We ran PBEsol calculations in Quantum ESPRESSO 7.5 for 9 point defects in crystals that contain tellurium. The table shows the resulting density of states near the Fermi level and substitution energy.

```
crystal   crystal structure                                                                defect  DOS within 0.4 eV of the Fermi level (states/eV per atom)  substitution energy (eV)
Hg2TeS                  R3m                                            Sb-doped, cell of 28 atoms                                                       0.24                       0.6
Cu3PTe4               I-42m                                            Cd-doped, cell of 32 atoms                                                       0.31                      -0.2
PdPtTe4               P-3m1                                            Se-doped, cell of 24 atoms                                                       0.43                       0.1
PtTe                   R-3m    Sb-doped, +1% biaxial strain in the (0001) plane, cell of 28 atoms                                                       0.45                       0.1
GeSb2Te4               R-3m                                             I-doped, cell of 28 atoms                                                       0.46                      -0.4
PdTe2             CdI2 type  Cl-doped, +0.8% biaxial strain in the (0001) plane, cell of 27 atoms                                                       0.46                       0.1
Cu4Te3Se              P-6m2                                            As-doped, cell of 32 atoms                                                       0.47                       0.1
RhTe2                  Pa-3                                             P-doped, cell of 24 atoms                                                       0.59                       0.0
NiTe              NiAs type  Ga-doped, +0.5% biaxial strain in the (0001) plane, cell of 32 atoms                                                       0.62                       0.7
```

In these crystals, substitution energy and density of states near the Fermi level do not appear to be related in any clear way.

These are neutral defects. Atoms removed or added are exchanged with the pure elements.